**Net spin moments per atom of crystals of three elements**

Here we list 6 crystals of three elements together with their net spin moments per atom. The values are results of BLYP calculations that we run in SIESTA. The crystal structures used here are relaxed beforehand with LDA. The formula gives the mean atomic mass, so no calculation enters it.

```json
[
  {"crystal": "Fe2CoNi", "structure": "P4/mmm", "mean atomic mass (u)": 57.33, "net moment per atom (μB)": 1.91},
  {"crystal": "Fe3Co3Si2", "structure": "R3m", "mean atomic mass (u)": 50.06, "net moment per atom (μB)": 1.30},
  {"crystal": "VMnO4", "structure": "Cmcm", "mean atomic mass (u)": 28.31, "net moment per atom (μB)": 0.34},
  {"crystal": "FeNiB2", "structure": "Amm2", "mean atomic mass (u)": 34.04, "net moment per atom (μB)": 0.21},
  {"crystal": "V3IrO8", "structure": "P2/m", "mean atomic mass (u)": 39.42, "net moment per atom (μB)": 0.18},
  {"crystal": "Co7W3Mo3", "structure": "R3m", "mean atomic mass (u)": 96.30, "net moment per atom (μB)": 0.09}
]
```

Across the table, net spin moment per atom and mean atomic mass vary without a clear pattern between them.